## Mean nearest-neighbour distance and maximum zone-centre phonon frequency without LO shift for a set of crystals that contain palladium

The table below gives the mean nearest-neighbour distance and maximum zone-centre phonon frequency without LO shift of 8 crystals that contain palladium, calculated with PET-OMat-S in UPET.

```json
[
  {"crystal": "FePd", "structure": "CsCl type", "mean nearest-neighbour distance (Å)": 2.6382, "max. phonon at Γ, no LO shift (cm⁻¹)": 179},
  {"crystal": "Ti4PdPt3Si8", "structure": "Pm", "mean nearest-neighbour distance (Å)": 2.4787, "max. phonon at Γ, no LO shift (cm⁻¹)": 442},
  {"crystal": "MnFe2CoPd2", "structure": "P2/m", "mean nearest-neighbour distance (Å)": 2.5222, "max. phonon at Γ, no LO shift (cm⁻¹)": 252},
  {"crystal": "Fe2NiPdB2", "structure": "Fmm2", "mean nearest-neighbour distance (Å)": 2.1881, "max. phonon at Γ, no LO shift (cm⁻¹)": 483},
  {"crystal": "CuAgPdSn", "structure": "R3m", "mean nearest-neighbour distance (Å)": 2.6972, "max. phonon at Γ, no LO shift (cm⁻¹)": 181},
  {"crystal": "NiPdSi4", "structure": "R-3m", "mean nearest-neighbour distance (Å)": 2.3853, "max. phonon at Γ, no LO shift (cm⁻¹)": 336},
  {"crystal": "Mg2AgPd", "structure": "P4/mmm", "mean nearest-neighbour distance (Å)": 2.7971, "max. phonon at Γ, no LO shift (cm⁻¹)": 268},
  {"crystal": "CoPd6Pt", "structure": "R-3m", "mean nearest-neighbour distance (Å)": 2.6518, "max. phonon at Γ, no LO shift (cm⁻¹)": 195}
]
```

Of the crystals in the table, Mg2AgPd has the largest mean nearest-neighbour distance, at 2.7971 Å, and Fe2NiPdB2 has the smallest mean nearest-neighbour distance, at 2.1881 Å. There is a general tendency for the mean nearest-neighbour distance to be smaller where the maximum zone-centre phonon frequency without LO shift is higher. This does not hold for Mg2AgPd and FePd. The maximum zone-centre phonon frequency without LO shift of Mg2AgPd is higher, at 268 cm⁻¹ against 179 cm⁻¹, but its mean nearest-neighbour distance is larger, at 2.7971 Å against 2.6382 Å.